Results for crystals of space group P3m1 that contain magnesium: band gaps

Calculations were carried out with VASP at the r2SCAN level for 14 crystals of space group P3m1 that contain magnesium. The band gaps obtained are listed below. Structural relaxation had been performed with PBEsol before the calculations reported here. The column for the mean atomic mass is given by the formula and does not depend on the calculations.

```
crystal       band gap (eV)  mean atomic mass (u)
MgBeO2                  5.3                    16
MgSiN2                  2.0                    20
Sr3CaMg8                0.0                    41
BaCaY2Mg8               0.0                    46
MgCdS2                  2.5                    50
LiMgGa2Ge2              0.0                    53
MgCd3O4                 0.5                    53
Mg3Te2S                 2.3                    60
MgHgS2                  1.2                    72
Mg2Hg2SeS3              0.5                    78
MgZnTe2                 2.0                    86
MgHgSe2                 0.7                    96
MgHgTe2                 0.6                   120
Mg2Hg4Te3Se3            0.0                   123
```

A continuous decrease of the band gap is found in the series MgHgS2 1.2 eV, MgHgSe2 0.7 eV, MgHgTe2 0.6 eV, where one element is successively replaced by the one below it in the same group. No systematic dependence of the mean atomic mass on the band gap can be discerned from these data.